### Crystals that contain titanium: minimum optical phonon frequency, shear modulus and volume per atom

Using SevenNet-l3i5 as implemented in SevenNet, the minimum optical phonon frequency, shear modulus and volume per atom of 16 crystals that contain titanium were calculated. The results are shown below.

| crystal | min. optical phonon at Γ (cm⁻¹) | shear modulus (GPa) | volume per atom (Å³) |
|---|---|---|---|
| Ti2VCN2 (I4mm) | 152.80 | 142.8 | 9.5 |
| ZrHfTiN3 (I4mm) | 122.13 | 123.3 | 11.3 |
| Ti6GaAs (P-6m2) | 102.30 | 23.6 | 16.1 |
| Ti2TaNbAl12 (Pmmm) | 98.82 | 35.5 | 16.0 |
| Ti3NbO8 (C222) | 88.60 | 35.1 | 12.2 |
| TiCo2IrSi4 (Pm) | 82.79 | 47.2 | 12.8 |
| TiC2O6 (C2) | 82.27 | 37.2 | 10.2 |
| HfTi4NbN6 (P3m1) | 77.89 | 121.0 | 10.2 |
| TiAl3Ni3W (R3m) | 74.10 | 46.3 | 13.4 |
| Zr3Ti3In2C2 (Pmmm) | 73.20 | 55.7 | 17.1 |
| TiTaWC3 (Imm2) | 68.69 | 132.4 | 10.7 |
| TiCo3Ru3Mo (Pm) | 64.68 | 54.3 | 13.0 |
| TiNb3Se8 (C2/m) | -31.55 | 38.7 | 22.5 |
| TiMo3N4 (P2/m) | -107.97 | 118.6 | 10.1 |
| Ce2TiAlO6 (P4/mmm) | -130.66 | 93.0 | 11.5 |
| ZrTi2WO8 (Pmmm) | -257.16 | 77.7 | 11.9 |

Crystals with a larger volume per atom mostly have a lower shear modulus. Zr3Ti3In2C2 goes against this trend. Its volume per atom is larger than that of Ti3NbO8, 17.1 Å³ against 12.2 Å³. Yet its shear modulus is higher, 55.7 GPa against 35.1 GPa. A further case of this kind is ZrTi2WO8 compared with TiC2O6. Although ZrTi2WO8 has the larger volume per atom of the two, at 11.9 Å³ against 10.2 Å³, its shear modulus is higher, at 77.7 GPa against 37.2 GPa. For the 4 crystals in the table that contain nitrogen, the mean volume per atom comes to 10.3 Å³. The remaining crystals have a mean of 13.9 Å³. The volume per atom ranges from 9.5 Å³ for Ti2VCN2 to 22.5 Å³ for TiNb3Se8. With volumes per atom of 10.2 Å³ and 10.1 Å³, TiC2O6 and TiMo3N4 are almost alike in this respect, yet their shear moduli of 37.2 GPa and 118.6 GPa are clearly apart. Negative entries in the phonon table are used to denote imaginary frequencies. Where such a frequency appears, the structure is not stable as given.